## A table of volume per atom and density for crystals of space group P6_3/mmc

Below are 6 crystals of space group P6_3/mmc with their volume per atom and density, calculated with PBEsol using GPAW. No calculation was needed for the mean atomic mass. It is fixed by each formula.

```
crystal  volume per atom (Å³)  density (g/cm³)  mean atomic mass (u)
TaS2                     18.8              7.2                    82
BaH2                     16.4              4.7                    46
MoTe2                    24.4              8.0                   117
C                         5.6              3.6                    12
Cu                       11.5              9.2                    64
Al                       16.2              2.8                    27
```

Of all entries, Cu has the highest density (9.2 g/cm³) and Al the lowest density (2.8 g/cm³). Ordering the crystals by rising mean atomic mass puts them roughly in order of rising density too. The tendency does not hold for TaS2 and Cu. With 82 u, TaS2 has a higher mean atomic mass than Cu (64 u), while its density, 7.2 g/cm³, is lower than that of Cu (9.2 g/cm³). Why is TaS2 less dense than Cu when its atoms are heavier? Each atom in TaS2 occupies 18.8 Å³, against 11.5 Å³ in Cu, and that outweighs the extra mass.